## Calculated density, volume per atom and elastic constant C12, crystals of two elements

The table covers 7 crystals of two elements. Their density, volume per atom and elastic constant C12 were not measured but calculated, using PET-OMat-S as implemented in UPET 0.3.1.

| crystal | density (g/cm³) | volume per atom (Å³) | C12 (GPa) |
|---|---|---|---|
| NaPb (CsCl type) | 6.656 | 28.7 | 22 |
| MoP (WC type) | 7.271 | 14.5 | 95 |
| AlRh (NiAs type) | 7.584 | 14.2 | 90 |
| AuSb2 (fluorite) | 9.021 | 27.0 | 67 |
| Ni2Mo (I4/mmm) | 9.516 | 12.4 | 287 |
| InAu (P4/mmm) | 12.095 | 21.4 | 56 |
| HfW2 (cubic Laves) | 16.422 | 18.4 | 173 |

Where the elastic constant C12 was higher, the volume per atom was mostly smaller. An example that did not follow was HfW2 against AlRh. The elastic constant C12 was 173 GPa for HfW2 and 90 GPa for AlRh, yet the volume per atom of HfW2 (18.4 Å³) was larger than that of AlRh (14.2 Å³). The elastic constant C12 ranged from 22 GPa for NaPb to 287 GPa for Ni2Mo.